**Point defects in crystals that contain zirconium: calculated outward shift of the neighbours and defect formation energy**

Calculations with PET-MAD-S 1.6 in UPET were carried out for 10 point defects in crystals that contain zirconium, and the resulting outward shift of the neighbours and defect formation energy are collected below.

```
crystal     crystal structure                                             defect  mean outward shift of neighbours (Å)  defect formation energy (eV)
Zr3HfC4                 Pm-3m                Zr-on-Hf antisite, cell of 32 atoms                                  0.01                         0.138
ZrPtSi2                Pmc2_1                       Pt vacancy, cell of 31 atoms                                 −0.04                         2.603
ZrSnSe2S2                  Cc          S vacancy (3-fold site), cell of 23 atoms                                  0.17                         1.696
ZrHf2Ta3N6               P3m1  Hf-on-Ta antisite (site 1 of 3), cell of 48 atoms                                  0.03                        −1.160
ZrNbF6                  Fm-3m                       Nb vacancy, cell of 31 atoms                                  0.14                        −1.672
ZrTi3Si4                   Pm         Si vacancy (site 2 of 4), cell of 31 atoms                                 −0.02                         2.269
ZrHf4C5                  R-3m          C vacancy (site 3 of 3), cell of 29 atoms                                  0.12                         1.300
ZrTiN2                   Cmmm          N vacancy (site 2 of 4), cell of 31 atoms                                  0.04                         2.861
ZrTi3N4                 Pm-3m         N vacancy (next to 6 Ti), cell of 31 atoms                                  0.07                         2.622
ZrHf3C4                  R-3m         Hf vacancy (site 1 of 2), cell of 31 atoms                                  0.08                         9.462
```

For the S vacancy in ZrSnSe2S2, an outward shift of the neighbours of 0.17 Å is obtained, the largest in the table. The smallest, −0.04 Å, is obtained for the Pt vacancy in ZrPtSi2. For the crystals listed, the defect formation energy shows no clear dependence on the outward shift of the neighbours.